## Crystals that contain niobium: calculated density and mean nearest-neighbour distance

For 15 crystals that contain niobium, the density and mean nearest-neighbour distance were determined by calculation. The method was rev-vdW-DF2 and the code was VASP.

```
crystal              density (g/cm³)  mean nearest-neighbour distance (Å)
TaNbS4 (Pm)                    5.778                                2.469
Ti2NbVSi8 (C222)               4.627                                2.515
NbReTe2Se2 (P-6m2)             8.149                                2.666
NbReTe2S2 (Pmn2_1)             7.476                                2.539
NbWSe4 (Cm)                    7.798                                2.558
NbTeS (P2/m)                   6.149                                2.587
TiNbCr2N2 (P4mm)               7.010                                2.047
NbWTe3S (P3m1)                 7.994                                2.672
NbAu2 (P6/mmm)                15.577                                2.713
NbCrSe2S2 (P3m1)               5.380                                2.435
Nb3MoTe2Se6 (Pm)               6.658                                2.610
TaNbS4 (Cm)                    5.781                                2.469
NbRu (CsCl type)              10.252                                2.733
Nb2Mo2Te5Se3 (P3m1)            7.192                                2.689
Zr3NbC4 (Pm-3m)                6.917                                2.317
```

A larger mean nearest-neighbour distance is, for the most part, accompanied by a higher density. One exception is Ti2NbVSi8 relative to TiNbCr2N2. The mean nearest-neighbour distance is 2.515 Å for Ti2NbVSi8 and 2.047 Å for TiNbCr2N2, but the density of Ti2NbVSi8, 4.627 g/cm³, is lower than the 7.010 g/cm³ of TiNbCr2N2. For NbAu2 and Nb2Mo2Te5Se3, the mean nearest-neighbour distance differs only slightly (2.713 Å versus 2.689 Å), while the density differs clearly (15.577 g/cm³ versus 7.192 g/cm³).